For 7 crystals of two elements I have computed the density, transverse speed of sound and longitudinal speed of sound with PBEsol, using VASP. The results are collected in the table below.

```
crystal    structure  density (g/cm³)  transverse speed of sound (km/s)  longitudinal speed of sound (km/s)
MoB3            R-3m             5.89                             6.257                              10.010
VN         rock salt             6.37                             5.280                               9.555
ZrO2        I4_1/amd             4.80                             2.800                               6.984
TiMo2    cubic Laves             8.05                             2.890                               6.077
IrRu         WC type            17.78                             3.186                               5.873
ZrV2     cubic Laves             6.71                             1.439                               5.033
BiO2        fluorite             9.90                             2.248                               4.708
```

The highest density in the table belongs to IrRu and the lowest to ZrO2. I find that longitudinal speed of sound and density tend to move in opposite directions: where the longitudinal speed of sound is higher, the density is usually lower. Consider MoB3 and ZrO2. The longitudinal speed of sound is 10.010 km/s for MoB3 and 6.984 km/s for ZrO2, so MoB3 has the higher longitudinal speed of sound. Its density, however, is higher: 5.89 g/cm³, as against 4.80 g/cm³.